Crystals of space group P2/m: calculated density of states near the Fermi level and formation energy

For 12 crystals of space group P2/m I calculated the density of states near the Fermi level and formation energy with PBE, running the calculations in SIESTA. The results are in the table that follows. The mean atomic mass is not a result of the calculations. It follows from the formula.

| crystal | DOS within 0.2 eV of the Fermi level (states/eV per atom) | mean atomic mass (u) | formation energy (eV/atom) |
|---|---|---|---|
| Al5Co | 0.4 | 32.31 | -0.137 |
| TiTaAl8 | 0.5 | 44.47 | -0.074 |
| Co2NiPbO4 | 0.4 | 55.97 | -0.786 |
| HfTiNbWN4 | 0.4 | 69.89 | -1.304 |
| YNbMo2 | 1.0 | 93.43 | 0.329 |
| ZrNbMo2 | 1.1 | 94.01 | 0.035 |
| TiTaMo2 | 1.2 | 105.18 | -0.082 |
| Zn3Pt4Si3 | 0.2 | 106.07 | -0.476 |
| TaNbMo2 | 0.7 | 116.44 | -0.091 |
| Zn3Pt4Ge3 | 0.3 | 119.43 | -0.327 |
| Zn3Pt4Sn3 | 0.3 | 133.26 | -0.346 |
| Au3PdSn4 | 0.3 | 146.52 | -0.192 |

As a tendency, the density of states near the Fermi level and the formation energy rise together in this table. Compare Co2NiPbO4 with Zn3Pt4Ge3. Although Co2NiPbO4 has the higher density of states near the Fermi level, 0.4 states/eV per atom against 0.3 states/eV per atom, its formation energy of -0.786 eV/atom is lower than that of Zn3Pt4Ge3, -0.327 eV/atom.